## Maximum atomic spin moment and work function in a set of films with (11-20) faces

The table below lists the maximum atomic spin moment and work function of 10 films with (11-20) faces, all calculated with LDA in SIESTA 5.4.2. The geometry of each crystal comes from an earlier relaxation with PBEsol.

```
crystal,crystal structure,film,max. spin moment of an atom (μB),work function (eV)
Zr3TiW2C6(11-20),–,"9 Å, Ti at the surface",0.00,3.0
AlCo(11-20),WC type,5.4 Å,0.87,4.2
Al3Co(11-20),R-3m,5.6 Å,0.85,4.2
FePd(11-20),R-3m,6.7 Å,3.08,4.5
CoPd(11-20),R-3m,9.2 Å,1.99,4.6
Al3Co3Cu3Ir(11-20),–,"8 Å, Co at the surface",1.52,4.6
Mn2Co2SiGe(11-20),P-6m2,7.9 Å,2.52,4.9
NiPt(11-20),R-3m,9.4 Å,0.89,4.9
CoPt(11-20),R-3m,6.7 Å,1.97,4.9
CrAgS2(11-20),R3m,5.2 Å,3.11,5.1
```

On the whole, crystals with a larger maximum atomic spin moment also have a larger work function, though the pattern is not without exceptions. The tendency does not always hold. For FePd(11-20) the maximum atomic spin moment is 3.08 μB, for NiPt(11-20) it is 0.89 μB. The work function of FePd(11-20) is 4.5 eV, which is smaller than the 4.9 eV of NiPt(11-20). Of all the crystals listed, CrAgS2(11-20) has the largest work function (5.1 eV) and Zr3TiW2C6(11-20) the smallest (3.0 eV).